This table covers 9 crystals that contain oxygen. Its columns hold the volume per atom and formation energy, which we obtain from PBE+D3(BJ) calculations in SIESTA.

<table>
<tr><th>crystal</th><th>structure</th><th>volume per atom (Å³)</th><th>formation energy (eV/atom)</th></tr>
<tr><td>Cs4AgAu3O4</td><td>Fmm2</td><td>26.86</td><td>-0.8972</td></tr>
<tr><td>Cd4S3O</td><td>P-43m</td><td>22.82</td><td>-0.7643</td></tr>
<tr><td>CsAsO2</td><td>Pbcm</td><td>22.05</td><td>-1.5305</td></tr>
<tr><td>SnO2</td><td>CdI2 type</td><td>13.49</td><td>-1.4400</td></tr>
<tr><td>ZnCdSnO4</td><td>Pmma</td><td>13.28</td><td>-1.4655</td></tr>
<tr><td>MgZnO2</td><td>P3m1</td><td>12.11</td><td>-2.1226</td></tr>
<tr><td>MgZnO2</td><td>R3m</td><td>12.10</td><td>-2.0952</td></tr>
<tr><td>Mg2GeSnO6</td><td>R3</td><td>10.75</td><td>-2.1449</td></tr>
<tr><td>Li2BeSiO4</td><td>Pc</td><td>8.82</td><td>-2.6468</td></tr>
</table>

The volume per atom and the formation energy mostly go up together in this table. The tendency fails for Cs4AgAu3O4 against Cd4S3O: the volume per atom of Cs4AgAu3O4 is larger (26.86 Å³ versus 22.82 Å³), and still its formation energy is lower (-0.8972 eV/atom versus -0.7643 eV/atom).

Splitting the table, we find a mean formation energy of -2.1209 eV/atom among the 3 crystals that contain magnesium and -1.4574 eV/atom among the remaining ones. Cd4S3O has the highest formation energy in the table, -0.7643 eV/atom, and Li2BeSiO4 has the lowest formation energy, -2.6468 eV/atom.